Calculated lattice parameter a and Fermi velocity of crystals with the Heusler structure that contain indium

Table 1 gives calculated values of lattice parameter a and Fermi velocity for 9 crystals with the Heusler structure that contain indium. The calculations used PBE and were run in VASP. Mean atomic masses are fixed by the composition. They do not depend on the calculations.

| crystal | mean atomic mass (u) | a (Å) | mean Fermi velocity (×10⁵ m/s) |
|---|---|---|---|
| Ba2NdIn | 133.4 | 8.7176 | 0.69 |
| GdLuIn2 | 140.5 | 7.5081 | 4.30 |
| LuYIn2 | 123.4 | 7.4661 | 4.43 |
| YInAu2 | 149.4 | 7.0029 | 8.31 |
| Li2MgIn | 38.3 | 6.7123 | 9.97 |
| LiInAg2 | 84.4 | 6.6423 | 12.22 |
| MgInPd2 | 88.0 | 6.4922 | 9.48 |
| ScInNi2 | 69.3 | 6.2854 | 4.88 |
| MnInNi2 | 71.8 | 6.0620 | 4.66 |

The lattice parameter a ranges from 6.0620 Å for MnInNi2 to 8.7176 Å for Ba2NdIn. Where the lattice parameter a is larger, the mean atomic mass is usually higher as well.

Ba2NdIn runs against this tendency when compared with YInAu2. Its lattice parameter a is larger, with 8.7176 Å as opposed to 7.0029 Å. Its mean atomic mass, however, is lower, with 133.4 u as opposed to 149.4 u. Li2MgIn likewise breaks the pattern relative to MgInPd2. It has the larger lattice parameter a of the two, 6.7123 Å compared with 6.4922 Å. Its mean atomic mass is nonetheless lower, 38.3 u compared with 88.0 u. With 6.7123 Å and 6.6423 Å, the lattice parameters a of Li2MgIn and LiInAg2 are close. Their mean atomic masses of 38.3 u and 84.4 u are not.